The table lists the effective electron mass and net spin moment per atom of 6 crystals that contain copper, all calculated with PBE in Quantum ESPRESSO 7.5.

| crystal | structure | electron mass (mₑ) | net moment per atom (μB) |
|---|---|---|---|
| Li2CuW2O8 | P-1 | 1.2 | 0.1 |
| CuCrO2 | C2/m | 0.9 | 0.0 |
| Li2CuWMoO8 | P1 | 1.3 | 0.1 |
| CuCrO2 | R-3m | 0.7 | 0.8 |
| CrCuGe2O6 | R3 | 1.4 | 0.3 |
| Li2CuMo2O8 | P-1 | 1.4 | 0.1 |

The mean effective electron mass is 1.0 mₑ for the 3 crystals that contain chromium and 1.3 mₑ for the remaining ones. Across the table, the effective electron mass and the net spin moment per atom vary without a clear connection.